**Calculated formation energy, density of states near the Fermi level and volume per atom for crystals that contain tin**

For 11 crystals that contain tin I computed the formation energy, density of states near the Fermi level and volume per atom with PBEsol in VASP, and the results are collected in the table below. The mean atomic mass does not depend on the calculations at all, as it is fixed by the formula.

| crystal | structure | formation energy (eV/atom) | DOS within 0.2 eV of the Fermi level (states/eV per atom) | volume per atom (Å³) | mean atomic mass (u) |
|---|---|---|---|---|---|
| Zn2SnO3 | I4/mmm | -1.040 | 0.13 | 12.191 | 49.58 |
| NaSiSn | P4/nmm | 0.073 | 0.30 | 26.067 | 56.59 |
| Co2PtSnO4 | C2/m | -1.055 | 0.27 | 10.801 | 61.96 |
| AlGe2Sn | Pmm2 | 0.153 | 0.40 | 20.277 | 72.74 |
| Sn5C3 | Cm | 0.914 | 0.23 | 20.005 | 78.70 |
| CuSn | R-3m | 0.111 | 0.35 | 18.184 | 91.13 |
| In2Ni3Sn2 | C2/m | -0.242 | 0.45 | 17.467 | 91.88 |
| Cu3AgPd2Sn2 | R3m | -0.156 | 0.33 | 15.254 | 93.60 |
| Cu5AuSn2 | Amm2 | -0.028 | 0.26 | 14.755 | 94.02 |
| CuPd2Sn | P2_1/m | -0.395 | 0.35 | 15.133 | 98.77 |
| NiCuAuSn | Pmm2 | -0.059 | 0.42 | 14.969 | 109.48 |

As a rough rule in this table, the formation energy is higher for crystals whose volume per atom is larger, although not every pair follows it. One pair that goes against the trend is In2Ni3Sn2 and Cu5AuSn2. The volume per atom is 17.467 Å³ for In2Ni3Sn2 and 14.755 Å³ for Cu5AuSn2, while the formation energy is -0.242 eV/atom and -0.028 eV/atom, so the formation energy of In2Ni3Sn2 is lower despite its larger volume per atom. The formation energy is highest for Sn5C3, at 0.914 eV/atom, and lowest for Co2PtSnO4, at -1.055 eV/atom.